For 8 boron interstitials in crystals that contain nitrogen, the density of states near the Fermi level and defect formation energy shown below come from calculations with PBEsol, run in Quantum ESPRESSO.

| crystal | crystal structure | defect | DOS within 0.4 eV of the Fermi level (states/eV per atom) | defect formation energy (eV) |
|---|---|---|---|---|
| ZrN | NiAs type | B interstitial, cell of 37 atoms | 0.26 | 4.580 |
| Zr3CN2 | P-3m1 | B interstitial, cell of 25 atoms | 0.27 | 3.316 |
| HfTiN2 | P-6m2 | B interstitial, cell of 37 atoms | 0.31 | 4.449 |
| Zr2HfTiN4 | R3m | B interstitial, cell of 33 atoms | 0.33 | 4.255 |
| ZrTiN2 | R-3m | B interstitial, cell of 29 atoms | 0.37 | 3.771 |
| ZrTi2N3 | P-3m1 | B interstitial, cell of 25 atoms | 0.37 | 4.473 |
| Nb2CN | R-3m | B interstitial, cell of 29 atoms | 0.37 | 3.329 |
| VMo3N4 | P-3m1 | B interstitial, cell of 33 atoms | 0.45 | 4.186 |

Set side by side, the defect formation energies and densities of states near the Fermi level in the table do not follow each other in any obvious way. Looking at density of states near the Fermi level alone, the B interstitial in VMo3N4 leads with 0.45 states/eV per atom, and the B interstitial in ZrN trails with 0.26 states/eV per atom. Each defect is neutral, and its energy assumes that atoms are exchanged with the pure elements.